Table of density of states near the Fermi level and net spin moment per atom: crystals of space group P-3m1

For 9 crystals of space group P-3m1, the density of states near the Fermi level and net spin moment per atom were calculated with PBE, using Quantum ESPRESSO. The values are collected below. The mean atomic mass is not a calculated result. It follows directly from the formula.

```json
[
  {"crystal": "MnNiBi2", "mean atomic mass (u)": 133, "DOS within 0.2 eV of the Fermi level (states/eV per atom)": 0.65, "net moment per atom (μB)": 1.017},
  {"crystal": "MnTl2CoBr6", "mean atomic mass (u)": 100, "DOS within 0.2 eV of the Fermi level (states/eV per atom)": 0.70, "net moment per atom (μB)": 0.794},
  {"crystal": "MnNiSb2", "mean atomic mass (u)": 89, "DOS within 0.2 eV of the Fermi level (states/eV per atom)": 0.72, "net moment per atom (μB)": 0.744},
  {"crystal": "MnNiAs2", "mean atomic mass (u)": 66, "DOS within 0.2 eV of the Fermi level (states/eV per atom)": 0.60, "net moment per atom (μB)": 0.596},
  {"crystal": "Ni2Pd", "mean atomic mass (u)": 75, "DOS within 0.2 eV of the Fermi level (states/eV per atom)": 1.76, "net moment per atom (μB)": 0.558},
  {"crystal": "HfMnIn2Si2", "mean atomic mass (u)": 87, "DOS within 0.2 eV of the Fermi level (states/eV per atom)": 0.66, "net moment per atom (μB)": 0.508},
  {"crystal": "Ni2CuO3", "mean atomic mass (u)": 38, "DOS within 0.2 eV of the Fermi level (states/eV per atom)": 0.46, "net moment per atom (μB)": 0.494},
  {"crystal": "MnNiP2", "mean atomic mass (u)": 44, "DOS within 0.2 eV of the Fermi level (states/eV per atom)": 0.50, "net moment per atom (μB)": 0.465},
  {"crystal": "Nb2CrWN4", "mean atomic mass (u)": 60, "DOS within 0.2 eV of the Fermi level (states/eV per atom)": 0.38, "net moment per atom (μB)": 0.150}
]
```

Crystals with a larger net spin moment per atom mostly have a higher mean atomic mass as well, though not in every case. This does not hold for MnNiAs2 against HfMnIn2Si2. With 0.596 μB its net spin moment per atom is larger than the 0.508 μB of HfMnIn2Si2, but its mean atomic mass is lower: 66 u compared with 87 u. Taking only the 6 crystals that contain manganese, the mean net spin moment per atom comes to 0.687 μB, against 0.401 μB for the remaining ones.